Table of band gap and formation energy for crystals that contain cadmium

Calculations with optB88-vdW in SIESTA gave band gap and formation energy for 14 crystals that contain cadmium. The table collects the results. No calculation enters the mean atomic mass. It is fixed by the composition.

```
crystal             structure  band gap (eV)  mean atomic mass (u)  formation energy (eV/atom)
V2CdO6                   C2/m            2.1                  34.5                       -2.53
TaVCdO6                    Cm            2.0                  48.9                       -2.70
KCdCl3       cubic perovskite            1.8                  51.6                       -1.70
CdPSe3                    R-3            1.1                  76.1                       -0.31
Cd7Se3S4                  R3m            0.6                  82.3                       -0.71
CdSnO3                   C2/m            0.5                  55.8                       -1.52
CaCdBiF                P4/nmm            0.3                  95.1                       -1.80
ZnCdSnO4                 Imma            0.3                  51.5                       -1.68
Zn2Cd3HgTe6              P3m1            0.3                 119.5                       -0.32
Cd2SnO4                  Pbam            0.2                  58.2                       -1.52
CdS                   WC type            0.0                  72.2                       -0.54
CaCdSn2                P4/mmm            0.0                  97.5                       -0.44
CdGe2SnO5                P3m1            0.0                  50.7                       -1.14
ZnCdSn2O4              P4/mmm            0.0                  59.9                       -1.12
```

A higher formation energy mostly goes with a higher mean atomic mass. This is a tendency, not a strict rule. One exception is CdGe2SnO5. Its formation energy of -1.14 eV/atom exceeds the -1.80 eV/atom of CaCdBiF. Its mean atomic mass, 50.7 u, is nevertheless lower than the 95.1 u of CaCdBiF. The mean formation energy is -1.74 eV/atom for crystals that contain oxygen. There are 7 of them. The remaining crystals average -0.83 eV/atom.